Calculated elastic constant C13, bulk modulus and elastic constant C33 of crystals of three elements

PW91 calculations in SIESTA 5.4.2 give the elastic constant C13, bulk modulus and elastic constant C33 shown below for 10 crystals of three elements.

```
crystal  structure  C13 (GPa)  bulk modulus (GPa)  C33 (GPa)
KMgP        P4/nmm      17.17                31.1      43.83
LiNbO3         R-3      18.32                82.6     121.04
Cd2SeS      P4/mmm      40.12                67.9     123.87
LuAlIn2     P4/mmm      41.46                60.8      99.10
MgGeN2        P3m1      53.65               120.8     260.11
LiNbO3         R3c      58.34               101.7     205.14
AlInO3        R-3c      82.82               182.3     293.05
ScAlO3         R3c      90.62               179.5     250.53
TaNbC2      P4/mmm     106.65               316.4     753.60
Al2NiRh     P4/mmm     151.08               179.1     233.66
```

Crystals whose elastic constant C33 is higher tend to have a higher bulk modulus as well. This does not hold for Cd2SeS and LiNbO3 (R-3). Although Cd2SeS has the higher elastic constant C33 (123.87 GPa against 121.04 GPa), its bulk modulus of 67.9 GPa is lower than the 82.6 GPa of LiNbO3 (R-3). Values of bulk modulus run from 31.1 GPa (KMgP) up to 316.4 GPa (TaNbC2).